Table 1 gives calculated values of volume per atom and density for 11 crystals of two elements. The calculations used PBE and were run in the unnamed plane-wave code. The column of mean atomic masses is derived from the formulas, not from the calculations.

```json
[
  {"crystal": "Au2W3", "structure": "P6/mmm", "mean atomic mass (u)": 189.1, "volume per atom (Å³)": 25.6, "density (g/cm³)": 12.27},
  {"crystal": "K2Os", "structure": "antifluorite", "mean atomic mass (u)": 89.5, "volume per atom (Å³)": 41.2, "density (g/cm³)": 3.61},
  {"crystal": "PdOs", "structure": "CsCl type", "mean atomic mass (u)": 148.3, "volume per atom (Å³)": 14.9, "density (g/cm³)": 16.57},
  {"crystal": "ZrH5", "structure": "P6/mmm", "mean atomic mass (u)": 16.0, "volume per atom (Å³)": 12.5, "density (g/cm³)": 2.13},
  {"crystal": "In2B3", "structure": "R-3m", "mean atomic mass (u)": 52.4, "volume per atom (Å³)": 13.1, "density (g/cm³)": 6.64},
  {"crystal": "MnPt", "structure": "P4/mmm", "mean atomic mass (u)": 125.0, "volume per atom (Å³)": 15.2, "density (g/cm³)": 13.70},
  {"crystal": "Mg5Te", "structure": "R32", "mean atomic mass (u)": 41.5, "volume per atom (Å³)": 23.8, "density (g/cm³)": 2.90},
  {"crystal": "Zn2Au", "structure": "I4/mmm", "mean atomic mass (u)": 109.2, "volume per atom (Å³)": 15.9, "density (g/cm³)": 11.39},
  {"crystal": "MoN2", "structure": "P4/mbm", "mean atomic mass (u)": 41.3, "volume per atom (Å³)": 8.6, "density (g/cm³)": 7.97},
  {"crystal": "Hf3B2", "structure": "Pm-3m", "mean atomic mass (u)": 111.4, "volume per atom (Å³)": 17.4, "density (g/cm³)": 10.62},
  {"crystal": "Be2Hg", "structure": "I4_1/amd", "mean atomic mass (u)": 72.9, "volume per atom (Å³)": 18.8, "density (g/cm³)": 6.45}
]
```

PdOs shows the highest density in the table, with 16.57 g/cm³. ZrH5 lies at the other end, with 2.13 g/cm³. Crystals with a higher density tend to have a higher mean atomic mass. One exception concerns MoN2 and K2Os. Of the two, MoN2 has the higher density, at 7.97 g/cm³ compared with 3.61 g/cm³. Its mean atomic mass of 41.3 u is nevertheless lower than the 89.5 u found for K2Os. Density equals mean atomic mass divided by volume per atom. For K2Os the volume per atom is 41.2 Å³, compared with 8.6 Å³ for MoN2. This larger volume outweighs the heavier atoms of K2Os. K2Os is therefore the less dense crystal.